### Density, shortest interatomic distance and volume per atom across elemental crystals

The table below lists the density, shortest interatomic distance and volume per atom of 12 elemental crystals, calculated with PBE in the unnamed plane-wave code.

| crystal | structure | density (g/cm³) | shortest distance (Å) | volume per atom (Å³) |
|---|---|---|---|---|
| Be | hcp | 1.89 | 2.210 | 7.9 |
| Si | Ia-3 | 2.53 | 2.341 | 18.4 |
| Os | diamond | 14.73 | 2.406 | 21.4 |
| Ti | diamond | 3.47 | 2.459 | 22.9 |
| Ag | diamond | 5.95 | 2.692 | 30.1 |
| Al | fcc | 2.72 | 2.857 | 16.5 |
| Ti | hcp | 4.57 | 2.880 | 17.4 |
| Te | P3_121 | 6.03 | 2.889 | 35.1 |
| Cd | hcp | 8.14 | 3.016 | 22.9 |
| Y | hcp | 4.49 | 3.547 | 32.9 |
| Gd | hcp | 7.77 | 3.606 | 33.8 |
| Tm | hcp | 8.07 | 3.673 | 35.0 |

The volume per atom and the shortest interatomic distance move largely in step, and a larger shortest interatomic distance is found mostly among the crystals whose volume per atom is larger. Among the crystals that break the pattern are Os and Al, where a larger volume per atom for Os (21.4 Å³ against 16.5 Å³) goes with a smaller shortest interatomic distance (2.406 Å against 2.857 Å).